This table reports the maximum zone-centre phonon frequency without LO shift, density and volume per atom of 10 crystals that contain nickel, calculated with SevenNet-0 using SevenNet. The mean atomic mass is not a calculated result but follows directly from the chemical formula.

| crystal | max. phonon at Γ, no LO shift (cm⁻¹) | density (g/cm³) | mean atomic mass (u) | volume per atom (Å³) |
|---|---|---|---|---|
| FeCo4Ni (P3m1) | 328.2 | 8.9 | 58.4 | 10.88 |
| Al8NiCu3 (C2) | 283.2 | 4.4 | 38.8 | 14.68 |
| MnNi2Ge (Heusler) | 214.3 | 8.4 | 61.2 | 12.17 |
| NiCu2Ag (P4mm) | 243.5 | 9.3 | 73.4 | 13.12 |
| Fe3NiB4 (Pm) | 706.8 | 7.1 | 33.7 | 7.93 |
| MnFe2Ni3B6 (Amm2) | 743.6 | 7.0 | 34.0 | 8.10 |
| CrNiO2 (P3m1) | 465.4 | 6.1 | 35.7 | 9.69 |
| Ni3Si5As (P3m1) | 381.1 | 5.2 | 43.5 | 13.89 |
| NiCuSn2 (Pnnm) | 228.6 | 8.1 | 89.9 | 18.37 |
| AlCoNi (half-Heusler) | 311.0 | 5.8 | 48.2 | 13.69 |

There is a general tendency for the mean atomic mass to be lower where the maximum zone-centre phonon frequency without LO shift is higher. One deviation concerns FeCo4Ni and Al8NiCu3, where the maximum zone-centre phonon frequency without LO shift is higher for FeCo4Ni (328.2 cm⁻¹, compared with 283.2 cm⁻¹ for Al8NiCu3) but the mean atomic mass of FeCo4Ni (58.4 u) is higher than that of Al8NiCu3 (38.8 u). A mean maximum zone-centre phonon frequency without LO shift of 592.9 cm⁻¹ is found for the 3 entries that contain iron, while the remaining entries give 303.9 cm⁻¹.